Here we look at 11 crystals of two elements. Their volume per atom and density, given in the table, come from calculations with r2SCAN carried out in VASP 6.6.1. The mean atomic mass in the table is not a result of the calculations but follows directly from the formula.

| crystal | structure | volume per atom (Å³) | density (g/cm³) | mean atomic mass (u) |
|---|---|---|---|---|
| TlBr3 | Cu3Au type | 30.42 | 6.1 | 111.02 |
| YCu | CsCl type | 20.81 | 6.1 | 76.23 |
| ScF3 | ReO3 type | 16.49 | 2.6 | 25.49 |
| LaHg2 | P6/mmm | 26.58 | 11.2 | 180.03 |
| NbAs | I4_1md | 17.59 | 7.9 | 83.91 |
| GaP | zinc blende | 20.23 | 4.1 | 50.35 |
| Sn3Se | Cu3Au type | 26.41 | 6.8 | 108.78 |
| SiSn2 | P-3m1 | 29.88 | 4.9 | 88.50 |
| SiC | R3m | 10.33 | 3.2 | 20.05 |
| AlN | NiAs type | 8.39 | 4.1 | 20.49 |
| ZnS | P3m1 | 19.56 | 4.1 | 48.72 |

The density ranges from 2.6 g/cm³ for ScF3 up to 11.2 g/cm³ for LaHg2. Broadly speaking, the crystals with a higher density are also those with a higher mean atomic mass, though the link is a tendency rather than a rule. A case that runs against it is NbAs, whose density of 7.9 g/cm³ exceeds the 6.1 g/cm³ of TlBr3, while its mean atomic mass of 83.91 u is lower than the value for TlBr3, 111.02 u. The density of TlBr3 is lower than that of NbAs even though TlBr3 has the heavier atoms. This is explained by the volume per atom, which is 30.42 Å³ for TlBr3 and only 17.59 Å³ for NbAs. Because density equals mean atomic mass over volume per atom, the extra room taken by each atom of TlBr3 more than cancels its extra mass.